## Crystals with the fcc structure: lattice parameter a and density

For 15 crystals with the fcc structure, lattice parameter a and density were calculated with PBE+D3(BJ) using VASP. The results are given below.

```
crystal  a (Å)  density (g/cm³)
B         2.84             3.13
Fe        3.42             9.27
Co        3.48             9.28
V         3.76             6.36
Tc        3.84            11.40
Zn        3.85             7.59
Al        3.98             2.84
W         4.01            18.97
Ti        4.03             4.84
Au        4.10            18.97
Ta        4.18            16.43
Hf        4.43            13.65
Zr        4.46             6.82
In        4.70             7.33
K         6.52             0.94
```

In this set of crystals, lattice parameter a shows no clear dependence on density.